# Calculated Fermi velocity and volume per atom of crystals that contain tungsten

Here 13 crystals that contain tungsten are set out with their Fermi velocity and volume per atom. None of these figures is measured: each was computed with optB88-vdW in CP2K.

| crystal | structure | mean Fermi velocity (×10⁵ m/s) | volume per atom (Å³) |
|---|---|---|---|
| WMo2 | CdI2 type | 7.371 | 16.020 |
| HfWC2 | P-6m2 | 6.958 | 13.259 |
| W2SiGe | Cmmm | 6.090 | 15.458 |
| WMoC2 | R-3m | 5.992 | 10.481 |
| WMoC | R3m | 5.545 | 12.506 |
| CoIrRuW | Pmmm | 4.661 | 13.629 |
| PtW | P4/mmm | 4.560 | 15.607 |
| WGe2 | I4/mmm | 4.513 | 15.844 |
| WB | WC type | 4.069 | 11.542 |
| WSiC2 | R3m | 3.359 | 11.767 |
| RuWC | R3m | 3.307 | 11.853 |
| TiAlRuW | F-43m | 3.288 | 14.957 |
| WTeSe | P3m1 | 3.192 | 24.269 |

The Fermi velocity does not follow the volume per atom in any obvious way here. Of the crystals listed, 5 contain carbon. Their mean volume per atom is 11.973 Å³, against 15.916 Å³ for the others.